We calculated the band gap and formation energy of 12 crystals that contain yttrium. The method was PBE, and the program was CP2K. The results are in the table. The mean atomic mass came from the formula alone, not from the calculations.

| crystal | structure | mean atomic mass (u) | band gap (eV) | formation energy (eV/atom) |
|---|---|---|---|---|
| Y2Ga5In | I4/mmm | 80.16 | 0.000 | -0.5034 |
| YTaSi2 | Pmc2_1 | 81.51 | 0.000 | -0.5377 |
| YScGa4N6 | Cm | 41.40 | 2.507 | -0.8478 |
| Y2ScInN4 | Pmmm | 49.20 | 0.591 | -1.2627 |
| YFeBiO | P4/nmm | 92.43 | 0.000 | -1.4450 |
| YCuTeO | Pmm2 | 74.01 | 0.000 | -1.4873 |
| BaLi2YO5 | P4/mmm | 35.57 | 0.000 | -1.9755 |
| YSc2Al3O9 | Cmmm | 26.92 | 1.595 | -2.9549 |
| LuYV2O8 | I-4 | 41.15 | 2.591 | -2.9699 |
| Y4TeSeO4 | Cmmm | 62.62 | 1.594 | -3.0145 |
| LaY2AlO6 | Cm | 43.97 | 2.804 | -3.1806 |
| YTaO4 | I4_1md | 55.64 | 3.282 | -3.2177 |

Of all the crystals, Y2Ga5In reached the highest formation energy: -0.5034 eV/atom. YTaO4 had the lowest formation energy: -3.2177 eV/atom. We saw a tendency in the table. Where the formation energy was higher, the band gap was mostly smaller.

An exception appeared with YScGa4N6. Its formation energy of -0.8478 eV/atom exceeded the -1.9755 eV/atom of BaLi2YO5. Its band gap of 2.507 eV was nonetheless larger than that of BaLi2YO5, which was 0.000 eV. Y2ScInN4 was another exception. Its formation energy was higher than that of YCuTeO (-1.2627 eV/atom against -1.4873 eV/atom). Yet its band gap was larger than that of YCuTeO (0.591 eV against 0.000 eV). Among the crystals that contain oxygen, 8 in all, the formation energy averaged -2.5307 eV/atom. The remaining crystals averaged -0.7879 eV/atom.